### Point defects in crystals that contain sulfur: calculated maximum gap near the Fermi level and change in volume per atom

The table below lists the maximum gap near the Fermi level and change in volume per atom of 10 point defects in crystals that contain sulfur. All values were calculated with r2SCAN in the unnamed plane-wave code.

```
crystal     crystal structure                      defect  max. gap near the Fermi level (eV)  change in volume (%)
SrCu2S2                I4/mmm   P-doped, cell of 25 atoms                                 1.2                   0.6
Li2S             antifluorite                    12.5% Cl                                 3.6                   1.0
Rb2MnS2                  Ibam  Cu-doped, cell of 30 atoms                                 1.9                  -1.5
SrS3                     Aea2                      25% Lu                                 0.3                  -5.0
PbS                 rock salt  Se-doped, cell of 32 atoms                                 0.7                   0.7
Cu2SiS3                Cmc2_1  Ag-doped, cell of 36 atoms                                 1.6                   1.7
PtS                  P4_2/mmc  Li-doped, cell of 32 atoms                                 0.9                   0.2
Bi2S3O12                 C2/c  Ti-doped, cell of 34 atoms                                 2.3                  -0.7
BaAl2Se2S2               Cccm                    6.25% As                                 2.5                   0.1
ZnAg2SnS4               I-42m  Te-doped, cell of 32 atoms                                 0.3                   2.0
```

The values in the table gave no indication that the maximum gap near the Fermi level depended on the change in volume per atom in a systematic way.